The table collects PBEsol results from VASP for the band gap and maximum zone-centre phonon frequency without LO shift of 12 crystals that contain sulfur. We take the mean atomic mass from the formula, so it does not depend on the calculations.

| crystal | band gap (eV) | max. phonon at Γ, no LO shift (cm⁻¹) | mean atomic mass (u) |
|---|---|---|---|
| Cs2S (P6_3/mmc) | 2.18 | 153.8 | 99.29 |
| Mg6SO5 (P2/m) | 1.92 | 597.3 | 21.49 |
| Cs2TiAg2S4 (P4_2/mcm) | 1.45 | 425.4 | 73.07 |
| K2S3 (Cmc2_1) | 1.24 | 448.8 | 34.88 |
| BaS2 (I4/mmm) | 1.12 | 500.8 | 67.15 |
| CdS (wurtzite) | 1.09 | 296.3 | 72.23 |
| YInS2 (R3m) | 0.60 | 265.2 | 66.96 |
| HgPb2Te2S (P3m1) | 0.54 | 222.1 | 150.38 |
| PbSnS2 (Pmm2) | 0.00 | 141.2 | 97.51 |
| MgHg2SeS2 (P3m1) | 0.00 | 310.4 | 94.76 |
| TlCu2S2 (I4/mmm) | 0.00 | 295.6 | 79.12 |
| In2CuAsS2 (I-4m2) | 0.00 | 302.1 | 72.04 |

Mg6SO5 has the highest maximum zone-centre phonon frequency without LO shift in the table (597.3 cm⁻¹), and PbSnS2 has the lowest maximum zone-centre phonon frequency without LO shift (141.2 cm⁻¹). The maximum zone-centre phonon frequency without LO shift and the mean atomic mass run in opposite directions, with a higher maximum zone-centre phonon frequency without LO shift generally going with a lower mean atomic mass. The tendency does not hold for Cs2TiAg2S4 and YInS2. With a maximum zone-centre phonon frequency without LO shift of 425.4 cm⁻¹, Cs2TiAg2S4 exceeds YInS2 (265.2 cm⁻¹) in this respect, but its mean atomic mass of 73.07 u is higher than that of YInS2, which is 66.96 u. HgPb2Te2S and PbSnS2 form a further counterexample. Although HgPb2Te2S has the higher maximum zone-centre phonon frequency without LO shift (222.1 cm⁻¹ versus 141.2 cm⁻¹), it has a higher mean atomic mass, with 150.38 u against 97.51 u for PbSnS2.